# Calculated electron affinity and band gap of films with (100) faces

For 9 films with (100) faces, electron affinity and band gap were calculated with CP2K at the PBEsol level, and the results are collected below. The crystal structures used here had been relaxed beforehand with r2SCAN.

| crystal | crystal structure | film | electron affinity (eV) | band gap (eV) |
|---|---|---|---|---|
| CaCu2O3(100) | Pmmn | 4.1 Å | 4.520 | 0.299 |
| Ba2SnPbO6(100) | I4/m | 8.9 Å | 5.678 | 0.316 |
| BaCdSbF(100) | P4/nmm | 6.8 Å | 2.770 | 0.404 |
| Cs2PdI6(100) | I4/mmm | 13.8 Å | 5.260 | 0.546 |
| GaInAs2(100) | Pmn2_1 | 16.5 Å | 4.280 | 0.593 |
| Al2B3As5(100) | C2 | 8.2 Å | 3.727 | 0.763 |
| BaSrCa2Sb2O(100) | I4mm | 4.8 Å | 1.529 | 0.880 |
| LaCuSeO(100) | P4/nmm | 6.0 Å | 2.274 | 0.985 |
| BaClF(100) | P4/nmm | 4.4 Å | 1.752 | 5.532 |

At 5.678 eV, the electron affinity of Ba2SnPbO6(100) is the largest in the set, while BaSrCa2Sb2O(100) comes lowest with 1.529 eV. Crystals with a larger band gap mostly have a smaller electron affinity, though not in every case. For GaInAs2(100) and BaCdSbF(100), things go the other way: GaInAs2(100) leads in band gap with 0.593 eV against 0.404 eV, but its electron affinity is larger, at 4.280 eV compared with 2.770 eV.